We calculated the elastic constant C44, elastic constant C33, volume per atom and elastic constant C13 of 7 crystals that contain gold with PET-MAD-S 1.6, using UPET 0.3.1, and collect the results in the table below.

| crystal | structure | C44 (GPa) | C33 (GPa) | volume per atom (Å³) | C13 (GPa) |
|---|---|---|---|---|---|
| AlAuN2 | R3m | 31.39 | 298.8 | 12.5 | 106.79 |
| InAu3Ge4 | P-3m1 | 7.79 | 94.1 | 20.8 | 55.25 |
| Cs2AuPCl6 | P4/mmm | 11.01 | 31.7 | 27.8 | 13.35 |
| AlAuSn2 | P-3m1 | 21.88 | 112.7 | 23.1 | 52.71 |
| InAu3Bi4 | P-3m1 | 19.77 | 78.2 | 27.1 | 51.20 |
| InAuPd2 | P-3m1 | 56.18 | 237.0 | 17.3 | 109.22 |
| Au3PtIr2 | P4mm | 32.63 | 211.4 | 16.1 | 136.51 |

For the majority of entries, a crystal whose elastic constant C33 is higher than that of another also has a higher elastic constant C44. This trend is not without exceptions. AlAuN2 has a higher elastic constant C33 than InAuPd2 (298.8 GPa against 237.0 GPa), yet its elastic constant C44 is lower (31.39 GPa against 56.18 GPa).